Calculated distance to the site's neighbours and change in volume per atom of point defects in crystals that contain gold

Here we compare 12 point defects in crystals that contain gold by their distance to the site's neighbours and change in volume per atom. The values are not measured but calculated, with EAM in LAMMPS.

\begin{tabular}{lrrrr}
\hline
crystal & crystal structure & defect & mean distance to neighbours (Å) & change in volume (\%) \\
\hline
Au3Pt & Cu3Au type & Ni-doped, cell of 32 atoms & 2.8272 & -0.69 \\
AuPt & WC type & Cu-doped, cell of 36 atoms & 2.7870 & -1.05 \\
AgAu2Pd & P2/m & 12.5\% Mg & 2.8989 & 1.32 \\
TiAu4 & I4/m & Ag-doped, cell of 30 atoms & 2.9188 & -0.15 \\
Au & Cmcm & 3.12\% Ag, +0.8\% biaxial strain in the (11-20) plane & 2.9293 & -0.04 \\
FeAuPd6 & P4/mmm & Pt-doped, cell of 32 atoms & 2.7514 & -0.54 \\
AuPd & R-3m & Cu-doped, cell of 32 atoms & 2.7965 & -0.48 \\
Cu3Au & Cu3Au type & Ni-doped, cell of 32 atoms & 2.5957 & -1.53 \\
AuPt3 & Cmmm & 8.33\% Ag & 2.8199 & 0.11 \\
AgAu7 & Fm-3m & Cu-doped, cell of 32 atoms & 2.8425 & -0.87 \\
CuAu & P4/mmm & Ni-doped, cell of 32 atoms & 2.7221 & -0.21 \\
AgAu3 & Cu3Au type & Pb-doped, cell of 32 atoms & 2.9988 & 2.40 \\
\hline
\end{tabular}

Of all the crystals listed, Pb-doped AgAu3 has the largest distance to the site's neighbours (2.9988 Å) and Ni-doped Cu3Au the smallest (2.5957 Å). By and large, distance to the site's neighbours and change in volume per atom rise together in this table, with a larger distance to the site's neighbours usually meaning a larger change in volume per atom. Compare Cu-doped AgAu7 with Ni-doped CuAu. The distance to the site's neighbours of Cu-doped AgAu7 is 2.8425 Å, that of Ni-doped CuAu 2.7221 Å, and yet the change in volume per atom of Cu-doped AgAu7 (-0.87 %) is smaller than that of Ni-doped CuAu (-0.21 %).